### Calculated volume per atom and band gap for crystals of space group Imm2

This section reports calculated volume per atom and band gap for 13 crystals of space group Imm2. All values come from PBE+D3(BJ) calculations carried out in CP2K 2026.2. The band gaps here, obtained with PBE+D3(BJ), are likely to be smaller than measured values, as is usual for this method.

```
crystal	volume per atom (Å³)	band gap (eV)
AlB3P4	17.025	0.00
SiGeSn2O8	10.680	1.24
In3SbAs2	30.929	0.00
LiNO2	10.294	2.08
In3SbP2	28.727	0.00
GaIn2As3	26.801	0.00
NaPO2	15.475	1.99
AlB3As4	19.261	0.00
GaIn2Sb2P	29.707	0.00
AlB7N8	9.474	2.75
GaIn2As2P	25.717	0.00
Al3SbP2	22.910	0.71
GaIn2AsP2	24.824	0.46
```

Of the crystals listed, In3SbAs2 has the largest volume per atom, at 30.929 Å³, and AlB7N8 the smallest volume per atom, at 9.474 Å³. As a rule, though not without exceptions, the crystals with a larger volume per atom are those with a smaller band gap. GaIn2AsP2 and AlB3P4 illustrate an exception: the volume per atom of GaIn2AsP2 (24.824 Å³) is larger than that of AlB3P4 (17.025 Å³), but the band gap of GaIn2AsP2 (0.46 eV) is larger than that of AlB3P4 (0.00 eV). If the table is divided according to whether the crystals contain indium, the 6 that do have a mean volume per atom of 27.784 Å³ and the rest 15.017 Å³.